Crystals of space group P6/mmm: minimum optical phonon frequency and c-axis phonon-limited resistivity at 300 K

The minimum optical phonon frequency and c-axis phonon-limited resistivity at 300 K given here for 7 crystals of space group P6/mmm came from r2SCAN calculations run in the unnamed plane-wave code.

```
crystal  min. optical phonon at Γ (cm⁻¹)  c-axis phonon-limited resistivity at 300 K (μΩ cm)
ZrB2                              454.41                                                5.95
ScB2                              418.65                                                9.39
LuB2                              356.54                                               10.39
Ti                                153.37                                               54.88
HfB2                              446.47                                                5.70
TiB2                              519.42                                                8.08
YB2                               351.29                                               15.65
```

In most pairs of crystals, the one with the higher c-axis phonon-limited resistivity at 300 K had the lower minimum optical phonon frequency. Not every pair followed it. TiB2 had a higher c-axis phonon-limited resistivity at 300 K than HfB2 (8.08 μΩ cm against 5.70 μΩ cm), but a minimum optical phonon frequency of 519.42 cm⁻¹, which was higher than the 446.47 cm⁻¹ of HfB2. The series TiB2 519.42 cm⁻¹, ZrB2 454.41 cm⁻¹, HfB2 446.47 cm⁻¹ differed in only one element, taken from successive rows of one group, and its minimum optical phonon frequency decreased step by step.